**Elastic constant C11, formation energy and Young's modulus in crystals of two elements**

For 7 crystals of two elements, the elastic constant C11, formation energy and Young's modulus given below were calculated with AM05 using VASP 6.6.1.

| crystal | structure | C11 (GPa) | formation energy (eV/atom) | Young's modulus (GPa) |
|---|---|---|---|---|
| TiC | rock salt | 564.8 | -0.881 | 461 |
| ZrC | rock salt | 500.6 | -0.896 | 414 |
| WMo | CsCl type | 530.5 | -0.014 | 376 |
| TiP | rock salt | 366.2 | -1.160 | 222 |
| ThNi2 | cubic Laves | 195.3 | -0.372 | 131 |
| HgTe | zinc blende | 49.8 | -0.185 | 39 |
| Y2Se3 | P-3m1 | 76.4 | -1.742 | 37 |

Y2Se3 has the lowest formation energy (-1.742 eV/atom), and WMo the highest (-0.014 eV/atom). The Young's modulus of these crystals shows no clear dependence on their formation energy.